Listed below are 6 point defects in crystals that contain oxygen with their gap between filled and empty levels and maximum atomic spin moment, as calculated with r2SCAN+D4 in the unnamed code. The crystal structures had been relaxed beforehand with PBE.

| crystal | crystal structure | defect | gap between filled and empty levels (eV) | max. spin moment of an atom (μB) |
|---|---|---|---|---|
| GaInO3 | R-3 | N-doped, cell of 40 atoms | 1.3 | 0.6 |
| Ca4BiPO | I4mm | P vacancy, cell of 34 atoms | 0.0 | 0.1 |
| Mg2ZnO3 | Immm | 6.67% As | 0.5 | 0.3 |
| Al2GaInO6 | Cm | Hg-doped, cell of 30 atoms | 0.3 | 0.2 |
| KBrO3 | R3m | Br interstitial, cell of 46 atoms | 1.3 | 0.4 |
| CuAsH2O4 | Pna2_1 | H vacancy (site 1 of 2), cell of 31 atoms | 0.0 | 0.3 |

Crystals with a larger maximum atomic spin moment tended to have a larger gap between filled and empty levels as well. An exception was the H vacancy in CuAsH2O4: its maximum atomic spin moment of 0.3 μB was larger than the 0.2 μB of Hg-doped Al2GaInO6, yet its gap between filled and empty levels, 0.0 eV, was smaller than that of Hg-doped Al2GaInO6, 0.3 eV.